Listed here are 9 crystals of two elements with their minimum optical phonon frequency and density. The values come from calculations with RPBE+D3, run in VASP 6.6.1. Unlike the other columns, the mean atomic mass requires no calculation beyond the formula.

| crystal | min. optical phonon at Γ (cm⁻¹) | mean atomic mass (u) | density (g/cm³) |
|---|---|---|---|
| Li2Te (antifluorite) | 254 | 47.2 | 3.51 |
| AlN (wurtzite) | 235 | 20.5 | 3.24 |
| SiC (P6_3mc) | 192 | 20.0 | 3.19 |
| CdCl2 (R-3m) | 111 | 61.1 | 3.87 |
| AlP (wurtzite) | 102 | 29.0 | 2.34 |
| AlAs (wurtzite) | 69 | 51.0 | 3.65 |
| LiBr (NiAs type) | 69 | 43.4 | 3.43 |
| LiI (NiAs type) | 54 | 66.9 | 4.10 |
| CdSe (wurtzite) | 26 | 95.7 | 5.43 |

In this set the minimum optical phonon frequency is highest for Li2Te (254 cm⁻¹) and lowest for CdSe (26 cm⁻¹). A higher mean atomic mass goes, on the whole, with a lower minimum optical phonon frequency. Compared with LiBr, CdCl2 has a higher mean atomic mass, 61.1 u against 43.4 u. Even so, its minimum optical phonon frequency of 111 cm⁻¹ is higher than that of LiBr, 69 cm⁻¹. A further exception is Li2Te: its mean atomic mass of 47.2 u is higher than the 20.0 u of SiC, yet its minimum optical phonon frequency of 254 cm⁻¹ is higher than that of SiC (192 cm⁻¹). Replacing one element by the next in its group lowers the minimum optical phonon frequency at each step: AlN 235 cm⁻¹, AlP 102 cm⁻¹, AlAs 69 cm⁻¹.